Distance to the site's neighbours and change in volume per atom of molybdenum-doped crystals

The data cover 17 molybdenum-doped crystals. For each one the table gives the distance to the site's neighbours and change in volume per atom. We calculated them with MACE-MPA-0+D3(BJ), using MACE.

```
crystal   crystal structure                      defect  mean distance to neighbours (Å)  change in volume (%)
BiSbTe2                P3m1  Mo-doped, cell of 36 atoms                           2.7402                 −2.51
ZnTe            zinc blende  Mo-doped, cell of 32 atoms                           2.6846                 −0.32
Nb4As3P                  C2  Mo-doped, cell of 32 atoms                           2.5418                 −0.49
W4Se7S                 P3m1  Mo-doped, cell of 36 atoms                           2.4819                 −0.13
W4Se3S5                P3m1  Mo-doped, cell of 36 atoms                           2.4660                  0.00
Ta3S5                    P1  Mo-doped, cell of 32 atoms                           2.4234                 −0.65
ZnS                  P6_3mc  Mo-doped, cell of 36 atoms                           2.3709                  0.44
TaNbN2                   Cm  Mo-doped, cell of 32 atoms                           2.2153                 −0.44
In2O3                  R-3c  Mo-doped, cell of 40 atoms                           2.1657                 −0.34
LiNbO2             P6_3/mmc  Mo-doped, cell of 32 atoms                           2.1534                 −0.43
NbCuO3                 R-3c  Mo-doped, cell of 40 atoms                           2.0762                 −0.03
SnO2               P4_2/mnm  Mo-doped, cell of 24 atoms                           2.0695                 −0.02
YTaO4                  P2/c  Mo-doped, cell of 24 atoms                           2.0222                  0.11
MgZnW2O8                 P2  Mo-doped, cell of 24 atoms                           1.9675                 −0.26
Na2WSnO6                R-3  Mo-doped, cell of 40 atoms                           1.9326                 −0.21
VAsO5                Pmn2_1  Mo-doped, cell of 28 atoms                           1.9189                 −0.45
NaNbO3                  R3c  Mo-doped, cell of 30 atoms                           1.8709                 −0.70
```

Among these crystals, the distance to the site's neighbours of Mo-doped BiSbTe2 is largest, at 2.7402 Å. The distance to the site's neighbours of Mo-doped NaNbO3 is smallest, at 1.8709 Å. The change in volume per atom does not follow the distance to the site's neighbours in any clear way in these data.